## Table of net spin moment per atom and degree of spin polarisation near the Fermi level for crystals that contain manganese

The following 14 crystals that contain manganese were calculated with PBEsol. The program was FLEUR MaX-R8.1. The table shows their net spin moment per atom and degree of spin polarisation near the Fermi level. Before these calculations, all structures were relaxed with PBE. One column differs in kind. The mean atomic mass follows from the formula and is not a calculated result.

```
crystal              mean atomic mass (u)  net moment per atom (μB)  degree of spin polarisation (%)
MnCoB8 (P2/m)                       20.04                      0.08                                3
Ti2MnOs (Heusler)                   85.23                      0.12                               30
Mn3CoSi4 (R3)                       42.01                      0.19                               13
MnAl2Ni (P4/mmm)                    41.90                      0.53                               22
Mn3GaN (Pm-3m)                      49.71                      0.60                               31
LaMn2Si2 (I4/mmm)                   60.99                      0.71                               12
CaMnBi2 (P4/nmm)                   128.24                      0.95                               18
MnInNi2 (Heusler)                   71.79                      1.06                               34
MnCuPd2 (Pmmm)                      82.83                      1.10                               10
Mn2P (P-62m)                        46.95                      1.16                               49
MnFe2 (CdI2 type)                   55.54                      1.71                               53
Mn2ZnPd (P4/mmm)                    70.42                      1.93                               40
MnFe2Co2Ni (P4/mmm)                 57.20                      2.15                               55
MnO (wurtzite)                      35.47                      2.50                               82
```

- At the top of the range lies MnO, with a net spin moment per atom of 2.50 μB. At the bottom lies MnCoB8, with 0.08 μB.
- The degree of spin polarisation near the Fermi level and the net spin moment per atom tend to rise together. Where the degree of spin polarisation near the Fermi level is higher, the net spin moment per atom is mostly larger too.
- Ti2MnOs is an exception. Its degree of spin polarisation near the Fermi level is higher than that of MnCuPd2 (30 % against 10 %). Yet its net spin moment per atom, 0.12 μB, is smaller than that of MnCuPd2, 1.10 μB.